## Germanium-doped crystals that contain oxygen compared by change in volume per atom and gap between filled and empty levels

Unnamed-code calculations with r2SCAN give the change in volume per atom and gap between filled and empty levels of the 9 germanium-doped crystals that contain oxygen listed here.

```
crystal    crystal structure                      defect  change in volume (%)  gap between filled and empty levels (eV)
Bi2SeO2               I4/mmm  Ge-doped, cell of 25 atoms                 7.916                                      0.00
Sr3As2O8                R-3m  Ge-doped, cell of 26 atoms                 0.348                                      0.00
AlBiO3                   R3c  Ge-doped, cell of 40 atoms                 0.576                                      0.00
LuVO4                 I4_1/a  Ge-doped, cell of 24 atoms                 0.009                                      0.00
GaAgO2                Pna2_1  Ge-doped, cell of 32 atoms                 0.644                                      0.00
KPH2O4                  Fdd2  Ge-doped, cell of 32 atoms                 4.233                                      0.56
SnO2                    Pa-3  Ge-doped, cell of 48 atoms                -1.447                                      1.54
PbTiO3                  P4mm  Ge-doped, cell of 40 atoms                 0.323                                      1.90
Mg2SiSnO6                 R3  Ge-doped, cell of 70 atoms                 0.793                                      4.35
```

Across the table, the gap between filled and empty levels gives little indication of the change in volume per atom. The change in volume per atom ranges from -1.447 % for Ge-doped SnO2 to 7.916 % for Ge-doped Bi2SeO2.